This table gives calculated values of the change in volume per atom and distance to the site's neighbours for 11 point defects in crystals that contain selenium, with every calculation done in SevenNet at the SevenNet-l3i5+D3(BJ) level.

```
crystal   crystal structure                                                                 defect  change in volume (%)  mean distance to neighbours (Å)
MoTeSe                P-6m2                                             Bi-doped, cell of 24 atoms                   5.1                            2.980
WMoSe2S2               P3m1                                             Cr-doped, cell of 24 atoms                  -0.5                            2.402
In4Se3S                P3m1                                                               8.33% Br                   0.3                            2.854
CsPt2Se3               R-3m                                              P-doped, cell of 24 atoms                  -0.3                            2.292
ZnSe               wurtzite  As-doped, +0.75% biaxial strain in the (0001) plane, cell of 36 atoms                   0.0                            2.378
Hf2Se3S                P3m1                                              V-doped, cell of 24 atoms                  -2.7                            2.512
ZrHf3Se8              P-3m1                                             Cl-doped, cell of 36 atoms                  -0.3                            2.690
Mg3SeS2                P3m1                                             Au-doped, cell of 24 atoms                   0.1                            2.593
InSe                  P-6m2                                                                  25% Y                   3.1                            2.856
GaSe               P6_3/mmc                                             Si-doped, cell of 32 atoms                  -0.7                            2.394
ZnBeSe2                P3m1                                             Br-doped, cell of 36 atoms                   1.1                            2.562
```

In most cases, the crystals with a larger distance to the site's neighbours are also the ones whose change in volume per atom is larger, so the two properties tend to rise together. One exception can be seen when comparing V-doped Hf2Se3S with P-doped CsPt2Se3. Although V-doped Hf2Se3S has the larger distance to the site's neighbours (2.512 Å against 2.292 Å), its change in volume per atom of -2.7 % is smaller than that of P-doped CsPt2Se3, which is -0.3 %. The crystals Cr-doped WMoSe2S2 and As-doped ZnSe break the pattern as well, since Cr-doped WMoSe2S2 combines the larger distance to the site's neighbours of the two (2.402 Å vs. 2.378 Å) with a smaller change in volume per atom (-0.5 % vs. 0.0 %). At 2.980 Å, the distance to the site's neighbours of Bi-doped MoTeSe is the largest in the table, whereas P-doped CsPt2Se3 has the smallest distance to the site's neighbours, with 2.292 Å.